Calculated minimum direct gap and electron affinity of films with (11-20) faces

The table below lists the minimum direct gap and electron affinity of 10 films with (11-20) faces, calculated with rev-vdW-DF2 in VASP 6.6.1. With PBEsol, the crystal structures had been relaxed prior to the calculations reported here.

| crystal | crystal structure | film | minimum direct gap (eV) | electron affinity (eV) |
|---|---|---|---|---|
| SnGeSiC(11-20) | P3m1 | 7.4 Å | 0.25 | 4.5 |
| Si2GeC(11-20) | P3m1 | 3.5 Å | 0.27 | 4.6 |
| Al4C3(11-20) | R-3m | 5.0 Å | 0.43 | 4.6 |
| SnPbSeS(11-20) | R3m | 6.3 Å | 0.64 | 4.1 |
| NbCuO3(11-20) | R-3c | 10.3 Å | 0.93 | 4.9 |
| Si3Ge(11-20) | R3m | 7.8 Å, H-capped | 1.21 | 3.6 |
| ScAlN2(11-20) | R-3m | 9.1 Å | 1.23 | 3.1 |
| Pb2SeS(11-20) | R-3m | 4.3 Å | 1.74 | 3.4 |
| LiAlS2(11-20) | P3m1 | 11.3 Å | 2.41 | 3.8 |
| KYF4(11-20) | R-3m | 7.9 Å | 6.11 | 1.7 |

Of all entries, KYF4(11-20) has the largest minimum direct gap (6.11 eV) and SnGeSiC(11-20) the smallest (0.25 eV). In general, a larger minimum direct gap goes with a smaller electron affinity in this table, though not in every case. Compared with SnGeSiC(11-20), NbCuO3(11-20) has the larger minimum direct gap (0.93 eV against 0.25 eV), but its electron affinity, 4.9 eV, is larger than the 4.5 eV of SnGeSiC(11-20). In the data for LiAlS2(11-20) and ScAlN2(11-20), too, the tendency does not hold. The minimum direct gap is larger for LiAlS2(11-20) (2.41 eV) than for ScAlN2(11-20) (1.23 eV), yet the electron affinity of LiAlS2(11-20) is larger, with 3.8 eV against 3.1 eV. A mean minimum direct gap of 0.32 eV holds for the 3 crystals that contain carbon, against 2.04 eV for all others.